For 6 phosphorus-doped crystals, we calculated the change in volume per atom, distance to the site's neighbours and substitution energy with PBEsol, using the unnamed code, and the results are collected in the table below.

| crystal | crystal structure | defect | change in volume (%) | mean distance to neighbours (Å) | substitution energy (eV) |
|---|---|---|---|---|---|
| MgO | rock salt | P-doped, cell of 32 atoms | 7.1 | 2.337 | 9.5 |
| MgZn7O8 | P3m1 | P-doped, cell of 48 atoms | 2.3 | 2.258 | 4.7 |
| Sn2TeS3 | R-3m | P-doped, cell of 24 atoms | 0.9 | 2.604 | 1.5 |
| Si2Ge7Sn | R3m | P-doped, cell of 30 atoms | −0.3 | 2.423 | 0.5 |
| GeO2 | P3_121 | P-doped, cell of 27 atoms | 0.2 | 1.553 | −0.2 |
| La6Bi3SbAs2 | C2/m | P-doped, cell of 36 atoms | −1.4 | 3.100 | −0.6 |

The substitution energy and the change in volume per atom largely move together, so a higher substitution energy mostly comes with a larger change in volume per atom. An exception is P-doped Si2Ge7Sn: its substitution energy is higher than that of P-doped GeO2 (0.5 eV against −0.2 eV), yet its change in volume per atom is smaller (−0.3 % against 0.2 %). Of the entries, 3 crystals contain oxygen, and their mean substitution energy is 4.7 eV, whereas the remaining crystals average 0.5 eV. The values of the substitution energy span from −0.6 eV, found for P-doped La6Bi3SbAs2, to 9.5 eV, found for P-doped MgO.

Energies of the neutral defects are given relative to the pure elements, with which atoms are exchanged.